### Crystals that contain selenium compared by transverse speed of sound, Poisson's ratio and shear modulus

For 13 crystals that contain selenium, we calculated transverse speed of sound, Poisson's ratio and shear modulus with MACE-MPA-0, using MACE 0.3.16. The results are given in the following table.

\begin{tabular}{lrrrr}
\hline
crystal & structure & transverse speed of sound (km/s) & Poisson's ratio & shear modulus (GPa) \\
\hline
Fe2GeSeS2 & Pc & 3.76 & 0.185 & 88.0 \\
Sc2ZrAs2Se2 & Pmmm & 3.00 & 0.247 & 46.2 \\
Ca4SeS3O12 & Pm & 3.00 & 0.309 & 27.2 \\
Pb2SeS & P4/mmm & 1.74 & 0.289 & 22.9 \\
Sn4Te2SeS & P2/m & 1.85 & 0.297 & 20.3 \\
Cu4Hg2GePbSe2S6 & Cm & 1.68 & 0.363 & 16.7 \\
Na2LiGa3Se3S3 & P31m & 1.96 & 0.328 & 15.9 \\
MgHg5Se3S3 & Pm & 1.46 & 0.354 & 14.2 \\
Cd4TeSe3 & P-43m & 1.58 & 0.343 & 13.2 \\
GeSeS & I2\_12\_12\_1 & 1.85 & 0.244 & 12.9 \\
AlInAg2Se4 & Ama2 & 1.50 & 0.378 & 11.6 \\
TlAgSe2 & P3m1 & 1.12 & 0.400 & 8.1 \\
Cs2Pd2PtSe4 & Fmmm & 1.10 & 0.332 & 7.2 \\
\hline
\end{tabular}

Of all entries, Cs2Pd2PtSe4 shows the lowest transverse speed of sound, 1.10 km/s, and Fe2GeSeS2 the highest, 3.76 km/s. When the crystals are compared pairwise, the one with the higher transverse speed of sound mostly has the higher shear modulus too. An exception is found in Na2LiGa3Se3S3 and Pb2SeS. The transverse speed of sound is 1.96 km/s for Na2LiGa3Se3S3 and 1.74 km/s for Pb2SeS, so Na2LiGa3Se3S3 has the higher transverse speed of sound, while its shear modulus, 15.9 GPa, is lower than that of Pb2SeS, 22.9 GPa.